Calculated elastic constant C11, formation energy and shear modulus, crystals of space group P3m1 that contain sulfur

Below are elastic constant C11, formation energy and shear modulus for 14 crystals of space group P3m1 that contain sulfur. All numbers come from our own PET-MAD-S 1.6 calculations in UPET 0.3.1.

```
crystal     C11 (GPa)  formation energy (eV/atom)  shear modulus (GPa)
Hg4TeS3            67                       -0.19                 13.5
Mg5HgTe3S3         67                       -1.09                 16.2
MgHg7Se2S6         72                       -0.41                 13.6
Cd4TeS3            75                       -0.73                 15.6
MgZnCd4S6          84                       -0.99                 17.8
Zn3HgTe2S2         85                       -0.57                 23.2
Zn5HgTe3S3         88                       -0.61                 24.5
Zn2CdHgS4          89                       -0.74                 20.9
Zn2TeS             96                       -0.73                 28.0
GaCuSeS           100                       -0.51                 25.9
Zn4TeS3           108                       -0.85                 30.9
Cu3SeS2           112                       -0.26                 20.3
Zn6BeHgS8         114                       -0.91                 31.6
In2CS             142                        0.09                 31.6
```

The formation energy does not follow the elastic constant C11 in any clear way here. We follow one element down its group while the rest stays fixed: Zn4TeS3 -0.85 eV/atom, Cd4TeS3 -0.73 eV/atom, Hg4TeS3 -0.19 eV/atom. The formation energy grows at every step. The elastic constant C11 hardly separates Cu3SeS2 (112 GPa) from Zn6BeHgS8 (114 GPa). The formation energy does, with -0.26 eV/atom against -0.91 eV/atom.